My calculations with PET-OMAD-S in UPET 0.3.1 gave the maximum zone-centre phonon frequency without LO shift and minimum optical phonon frequency of the 9 crystals that contain boron shown in the table. The mean atomic mass follows from the formula of each crystal and was not obtained from the calculations.

```
crystal     structure  mean atomic mass (u)  max. phonon at Γ, no LO shift (cm⁻¹)  min. optical phonon at Γ (cm⁻¹)
Ga2InBAs4          Pm                 70.60                                   580                             35.1
AlB5Sb6          P3m1                 67.63                                   593                             41.7
InBSbN           P3m1                 65.35                                   844                             67.7
In3B3As2P4         Cm                 54.22                                   708                             48.0
Y3In2BN6         P4mm                 49.27                                  1086                           −487.1
YInB2N4          Pmm2                 35.17                                  1118                           −191.6
GaB2PN2          P3m1                 25.06                                   956                            164.7
Al2GaBN4           Pm                 23.82                                   903                             93.6
ScAlBN3          P3m1                 20.79                                  1030                             40.6
```

The maximum zone-centre phonon frequency without LO shift ranges from 580 cm⁻¹ for Ga2InBAs4 to 1118 cm⁻¹ for YInB2N4. As far as I can see, the mean atomic mass tends to be lower where the maximum zone-centre phonon frequency without LO shift is higher, with some exceptions. For Y3In2BN6 and Al2GaBN4, the relation is reversed. The maximum zone-centre phonon frequency without LO shift of Y3In2BN6 is higher (1086 cm⁻¹ against 903 cm⁻¹), but its mean atomic mass is higher (49.27 u against 23.82 u). The mean maximum zone-centre phonon frequency without LO shift is 990 cm⁻¹ among the 6 crystals that contain nitrogen and 627 cm⁻¹ among those that do not.

Where the table gives a negative phonon frequency, the frequency is really imaginary. I take this to mean that the structure is not stable in this form.